### Calculated gap between filled and empty levels and defect formation energy for point defects in crystals that contain arsenic

For 9 point defects in crystals that contain arsenic I calculated the gap between filled and empty levels and defect formation energy with r2SCAN, using the unnamed plane-wave code. The results are in the table.

```
crystal,crystal structure,defect,gap between filled and empty levels (eV),defect formation energy (eV)
GaAlAs2,I-42d,"Ga-on-Al antisite, cell of 40 atoms",1.698,0.3
Ga3As2P,I-4m2,"As-on-P antisite, cell of 30 atoms",1.364,0.1
Al4SbAs2P,P-42m,"As-on-P antisite, cell of 64 atoms",0.995,0.1
Ga2AsP,P-4m2,"As-on-Ga antisite, cell of 32 atoms",0.432,2.7
Al3In3Sb5As,Pmm2,"Sb-on-In antisite (site 3 of 3), cell of 24 atoms",0.058,1.9
NaZnAs,P4/nmm,"As-on-Na antisite, cell of 24 atoms",0.000,2.6
In2AsP,R3m,"As-on-In antisite (next to 4 As), cell of 32 atoms",0.000,2.1
Al4Ga2Sb5As,P3m1,"Al vacancy (site 2 of 4), cell of 35 atoms",0.000,2.7
Ga3InAs4,Amm2,"Ga vacancy (site 2 of 2), cell of 31 atoms",0.000,3.7
```

- For the 3 crystals that contain indium, the gap between filled and empty levels averaged 0.019 eV, compared with 0.748 eV for the remaining ones.
- The gap between filled and empty levels and the defect formation energy tended to move in opposite directions: where the gap between filled and empty levels was larger, the defect formation energy was mostly lower.
- One exception was the As-on-Ga antisite in Ga2AsP: its gap between filled and empty levels was larger than that of the As-on-In antisite in In2AsP (0.432 eV against 0.000 eV), yet its defect formation energy was higher (2.7 eV against 2.1 eV).

The energies refer to neutral defects, with the pure elements as the source and sink of atoms.